### Calculated orbital moment of the most magnetic element and Young's modulus for crystals that contain manganese

With PBEsol in the unnamed plane-wave code, we calculate the orbital moment of the most magnetic element and Young's modulus of 7 crystals that contain manganese and list them below.

| crystal | structure | orbital moment of the most magnetic element (μB) | Young's modulus (GPa) |
|---|---|---|---|
| Mn4N | Pm-3m | 0.0225 | 391.08 |
| Mn3Ge2Sn | P6/mmm | 0.0299 | 220.15 |
| Mn3Ge2Pb | P6/mmm | 0.0243 | 206.06 |
| MnZnNiRh | Pmmm | 0.0169 | 192.19 |
| MnNiSn | P6_3/mmc | 0.0138 | 128.60 |
| MnNi | CsCl type | 0.0126 | 123.68 |
| BaSrMn2F12 | R-3m | -0.0229 | 63.60 |

We find the highest orbital moment of the most magnetic element for Mn3Ge2Sn, at 0.0299 μB, and the lowest orbital moment of the most magnetic element for BaSrMn2F12, at -0.0229 μB. Crystals with a higher Young's modulus mostly have a higher orbital moment of the most magnetic element as well. Compare Mn4N and Mn3Ge2Sn. The Young's modulus of Mn4N is higher, 391.08 GPa against 220.15 GPa, but its orbital moment of the most magnetic element is lower: 0.0225 μB against 0.0299 μB.